**Calculated maximum atomic spin moment and gap between filled and empty levels of point defects in crystals that contain selenium**

For 6 point defects in crystals that contain selenium, the table gives the maximum atomic spin moment and gap between filled and empty levels, as calculated with PBE in CP2K 2026.2. Before these calculations, the structures had been relaxed with PBEsol.

```
crystal	crystal structure	defect	max. spin moment of an atom (μB)	gap between filled and empty levels (eV)
MgCdSeS	P3m1	Cd vacancy, cell of 35 atoms	0.451	0.000
Y2Se2S	P-6m2	Y vacancy (6-fold site), −1% biaxial strain in the (0001) plane, cell of 34 atoms	0.177	0.000
VSeO4	P2_1/c	6.25% Cl	1.529	0.000
Ba2GeTe2Se2	P2_1/m	Bi-doped, cell of 28 atoms	0.713	0.117
SiSnSe2S2	C2	Bi-doped, +3% biaxial strain in the (001) plane, cell of 30 atoms	0.267	0.180
SiSeS	P1	25% P	0.731	0.415
```

No clear link between maximum atomic spin moment and gap between filled and empty levels is visible here.